## Mean nearest-neighbour distance and elastic constant C11 across crystals of three elements

For 8 crystals of three elements, I give the mean nearest-neighbour distance and elastic constant C11 below. These are calculated values, obtained with PBEsol as implemented in the unnamed plane-wave code.

<table>
<tr><th>crystal</th><th>structure</th><th>mean nearest-neighbour distance (Å)</th><th>C11 (GPa)</th></tr>
<tr><td>K2Na3I5</td><td>I4/mmm</td><td>3.207</td><td>22.9</td></tr>
<tr><td>Al4Bi3Sb</td><td>I4mm</td><td>2.807</td><td>64.1</td></tr>
<tr><td>NbVMo</td><td>I4mm</td><td>2.667</td><td>346.5</td></tr>
<tr><td>Nb6CoRh</td><td>Pm-3</td><td>2.592</td><td>399.0</td></tr>
<tr><td>Mg3ZnO4</td><td>R-3m</td><td>2.107</td><td>320.1</td></tr>
<tr><td>CrBiO3</td><td>R32</td><td>2.068</td><td>244.7</td></tr>
<tr><td>BaReF6</td><td>R-3m</td><td>2.060</td><td>82.5</td></tr>
<tr><td>WPbO4</td><td>I4_1/a</td><td>1.925</td><td>114.2</td></tr>
</table>

There is no evident trend connecting the elastic constant C11 with the mean nearest-neighbour distance in these data. For mean nearest-neighbour distance, the range runs from 1.925 Å for WPbO4 up to 3.207 Å for K2Na3I5.